### Surface energy and mean nearest-neighbour distance across a set of films with (010) faces

Below, 10 films with (010) faces are compared by their surface energy and mean nearest-neighbour distance, each calculated with PET-MAD-S 1.6 as implemented in UPET 0.3.1.

```
crystal	crystal structure	film	surface energy (J/m²)	mean nearest-neighbour distance (Å)
VRuO4(010)	Cmmm	13.1 Å	0.667	1.849
KIO3(010)	P2_1/m	9.6 Å	0.238	1.992
Al3As2P(010)	Cc	17.9 Å	0.913	2.391
NbVP2(010)	Imm2	8.2 Å	2.817	2.404
Ga3SbAsP(010)	Cm	6.2 Å	0.684	2.417
GaInAsP(010)	Cm	6.1 Å	0.716	2.432
Ga3AlAs4(010)	Cm	6.1 Å	0.768	2.438
TaNbP2(010)	Pc	4.7 Å	2.139	2.487
W2MoSi3Ge3(010)	Cm	7.0 Å	1.837	2.565
W3Mo(010)	Immm	9.0 Å	3.405	2.671
```

There is a general trend for the mean nearest-neighbour distance to be larger where the surface energy is higher. Not every crystal follows this pattern. Compare NbVP2(010) and Ga3AlAs4(010), whose surface energy values are 2.817 J/m² and 0.768 J/m², respectively. Although the surface energy of NbVP2(010) is higher, its mean nearest-neighbour distance (2.404 Å) is smaller than that of Ga3AlAs4(010) (2.438 Å). The mean nearest-neighbour distance spans from 1.849 Å for VRuO4(010) up to 2.671 Å for W3Mo(010).